This table covers 11 point defects in crystals that contain nitrogen. It gives their defect formation energy, outward shift of the neighbours, density of states near the Fermi level and maximum shift of a host atom, calculated with PBE. The program was Quantum ESPRESSO 7.5.

```
crystal	crystal structure	defect	defect formation energy (eV)	mean outward shift of neighbours (Å)	DOS within 0.4 eV of the Fermi level (states/eV per atom)	max. shift of a host atom (Å)
Ti5CN4	R-3m	N vacancy (site 2 of 2), cell of 39 atoms	2.5	0.1	0.4	0.068
TiNb2Mo2N5	P3m1	Ti-on-Mo antisite (site 1 of 2), cell of 40 atoms	-3.4	0.0	0.3	0.017
TaWCN	Pmm2	N-on-C antisite, cell of 32 atoms	-0.7	0.0	0.1	0.011
Ta2NbN3	P-6	Ta-on-Nb antisite, cell of 36 atoms	0.0	0.0	0.1	0.011
NbV2N3	P-6m2	N vacancy (next to 3 Nb and 3 V), cell of 23 atoms	3.8	0.0	0.4	0.062
HfTi2NbN4	P3m1	Hf-on-Ti antisite (site 2 of 2), cell of 32 atoms	-0.1	0.0	0.4	0.040
Zr2HfCN2	P3m1	Hf-on-Zr antisite (next to 6 N), cell of 24 atoms	0.0	0.0	0.3	0.032
Ti2NbCN2	P3m1	Ti vacancy (next to 6 N), cell of 23 atoms	3.4	0.1	0.3	0.086
Hf3CN2	P-3m1	C-on-N antisite, +0.8% biaxial strain in the (0001) plane, cell of 24 atoms	1.2	0.0	0.3	0.021
Ta5MoN6	P-31m	Ta vacancy (site 1 of 3), cell of 35 atoms	1.7	0.0	0.3	0.157
Zr4HfN5	C2/m	Zr vacancy (site 1 of 2), cell of 29 atoms	2.4	0.1	0.3	0.120
```

The defect formation energy and the maximum shift of a host atom tend to rise together. A higher defect formation energy usually comes with a larger maximum shift of a host atom. An exception: the N vacancy in NbV2N3 has a higher defect formation energy than the Ta vacancy in Ta5MoN6 (3.8 eV against 1.7 eV). Its maximum shift of a host atom is smaller all the same (0.062 Å against 0.157 Å).